Table of ionisation energy and minimum direct gap: films that contain silicon

Using CP2K 2026.2 at the PBE level, I obtained the ionisation energy and minimum direct gap of 13 films that contain silicon, as listed below. The structures used here had already been relaxed with r2SCAN.

```
crystal,crystal structure,film,ionisation energy (eV),minimum direct gap (eV)
Rb2SiF6(110),Fm-3m,12.2 Å,8.1,6.644
HfSiO4(100),P-42_1m,9.0 Å,7.3,4.786
SiO2(110),I-42d,10.6 Å,8.2,4.219
Si2GeSn(11-20),P3m1,"4.1 Å, H-capped",5.3,3.234
SiGeO4(110),I4_1md,6.5 Å,8.7,3.006
NbSi2BiO8(100),I-4m2,6.8 Å,6.8,2.279
Si5Ge(100),Imm2,"3.9 Å, H-capped",5.1,2.241
Si3Ge2Sn(11-20),P3m1,"4.0 Å, H-capped",5.0,2.064
TiSiO4(100),C2/m,4.4 Å,6.0,1.684
Si3Ge(110),Cmcm,"6.3 Å, H-capped",4.8,1.574
Si2Ge3Sn(100),I-4m2,"6.1 Å, H-capped",4.5,1.096
SiGe(10-10),P6_3mc,"6.8 Å, H-capped",4.6,1.082
SiSn(10-10),wurtzite,"11.0 Å, H-capped",4.5,0.935
```

Among these crystals, the minimum direct gap of Rb2SiF6(110) is largest, at 6.644 eV, while that of SiSn(10-10) is smallest, at 0.935 eV. Crystals with a higher ionisation energy mostly have a larger minimum direct gap as well. The tendency does not hold for SiGeO4(110) and HfSiO4(100): although the ionisation energy of SiGeO4(110) (8.7 eV) is higher than that of HfSiO4(100) (7.3 eV), the minimum direct gap of SiGeO4(110) (3.006 eV) is smaller than that of HfSiO4(100) (4.786 eV). The same happens for NbSi2BiO8(100) and Si2GeSn(11-20). Of the two, NbSi2BiO8(100) has the higher ionisation energy (6.8 eV, compared with 5.3 eV for Si2GeSn(11-20)), and still its minimum direct gap, 2.279 eV, is smaller than the 3.234 eV I get for Si2GeSn(11-20). The ionisation energy is nearly the same for Rb2SiF6(110) and SiO2(110) (8.1 eV and 8.2 eV), yet their minimum direct gaps differ clearly: 6.644 eV and 4.219 eV.